Table of defect formation energy and outward shift of the neighbours: point defects in crystals that contain gallium

This table holds calculated defect formation energy and outward shift of the neighbours for 14 point defects in crystals that contain gallium. The method was r2SCAN, and the program was the unnamed code.

```
crystal,crystal structure,defect,defect formation energy (eV),mean outward shift of neighbours (Å)
GaCuHg2Se4,I-42m,"Cu vacancy, cell of 31 atoms",0.687,-0.08
Ga4Sb2AsP,Pm,"P-on-Ga antisite (site 1 of 4), cell of 32 atoms",2.259,0.04
Ga2O3,R-3c,"O vacancy, cell of 39 atoms",5.231,-0.09
Ga2AsP,R3m,"P vacancy, cell of 27 atoms",4.054,-0.17
Ga2Ag9Sn,P-3m1,"Sn-on-Ga antisite, cell of 36 atoms",0.112,0.05
Ga2In2Sb3As,R3m,"As-on-In antisite (site 2 of 2), cell of 32 atoms",1.445,-0.01
GaAlAs2,I-42d,"Ga-on-As antisite, cell of 40 atoms",2.989,0.04
GaBO3,R-3c,"Ga vacancy, cell of 39 atoms",11.020,0.12
Ga5InN6,P3m1,"N vacancy (site 5 of 6), cell of 47 atoms",3.768,-0.03
AlGa2In5Sb8,Amm2,"In-on-Sb antisite (next to 2 Ga and 2 In), cell of 32 atoms",1.443,-0.03
Ti3Ga,P6_3/mmc,"Ga vacancy, cell of 23 atoms",2.814,0.02
Ga3InSb3As,Amm2,"Ga vacancy (next to 2 As and 2 Sb), cell of 31 atoms",2.259,-0.13
Al2GaInN4,P-42m,"Ga-on-In antisite, cell of 32 atoms",-1.454,-0.15
Zn3Ga2Se6,R3,"Zn vacancy, cell of 43 atoms",2.975,-0.38
```

The highest defect formation energy is that of the Ga vacancy in GaBO3, at 11.020 eV, and the lowest is that of the Ga-on-In antisite in Al2GaInN4, at -1.454 eV. In these data, outward shift of the neighbours does not follow defect formation energy in any clear way. The Ga-on-As antisite in GaAlAs2 and the Zn vacancy in Zn3Ga2Se6 have nearly the same defect formation energy, 2.989 eV and 2.975 eV, but clearly different outward shifts of the neighbours, 0.04 Å and -0.38 Å.